Crystals that contain strontium and their effective electron mass and band gap

SIESTA was used with revPBE for all entries. The table holds effective electron mass and band gap. It covers 7 crystals that contain strontium. The crystal structures were relaxed beforehand with r2SCAN.

| crystal | electron mass (mₑ) | band gap (eV) |
|---|---|---|
| BaSrHf2O6 (P4/mmm) | 0.46 | 3.70 |
| BaSrZr2O6 (P4/mmm) | 0.49 | 3.21 |
| Sr2ZrHfO6 (P4/mmm) | 0.51 | 3.44 |
| SrTiO3 (cubic perovskite) | 0.56 | 1.86 |
| BaSrTi2O6 (P4/mmm) | 0.57 | 1.80 |
| BaSrTi2O6 (Pmma) | 0.57 | 1.79 |
| BaSrHfTiO6 (Pmmm) | 0.64 | 2.37 |

The band gap and the effective electron mass tend to move in opposite directions. A larger band gap usually comes with a smaller effective electron mass. An exception is BaSrHfTiO6 compared with BaSrTi2O6 (P4/mmm). Its band gap is larger: 2.37 eV versus 1.80 eV. Its effective electron mass is larger: 0.64 mₑ versus 0.57 mₑ.